# Density of states near the Fermi level and maximum atomic spin moment for crystals of three elements

Calculations with TPSS in VASP gave the density of states near the Fermi level and maximum atomic spin moment shown here. The table contains 17 crystals of three elements. A prior relaxation with PBEsol provided the structures for these calculations.

| crystal | structure | DOS within 0.2 eV of the Fermi level (states/eV per atom) | max. spin moment of an atom (μB) |
|---|---|---|---|
| Co6NiRu | Pm | 1.19 | 1.71 |
| LaFeO3 | cubic perovskite | 0.50 | 2.35 |
| Ta2CrC3 | Immm | 0.27 | 2.20 |
| Cr4CN3 | Cmmm | 0.74 | 2.07 |
| Co6NiRh | Pm | 1.10 | 1.74 |
| Co3NiSn2 | Amm2 | 1.07 | 1.07 |
| SrTi3O6 | P4/mmm | 0.30 | 1.58 |
| Fe2Co2Ni | R3m | 0.90 | 2.48 |
| CoNi6Pd | Pmm2 | 1.55 | 1.85 |
| EuLuCl6 | P-6 | 0.83 | 5.99 |
| Nb2CrFe | P4/mmm | 0.64 | 0.75 |
| BiFeO3 | R3c | 0.55 | 2.88 |
| TaVS2 | R-3m | 0.91 | 0.66 |
| BiFeO3 | cubic perovskite | 0.54 | 2.43 |
| HfVS4 | P-4m2 | 0.54 | 1.38 |
| La2CoO4 | I4/mmm | 0.29 | 1.30 |
| VFeO4 | Cmmm | 0.52 | 1.33 |

EuLuCl6 has the largest maximum atomic spin moment, with 5.99 μB. TaVS2 has the smallest, with 0.66 μB. No clear link between the density of states near the Fermi level and the maximum atomic spin moment appears in these data.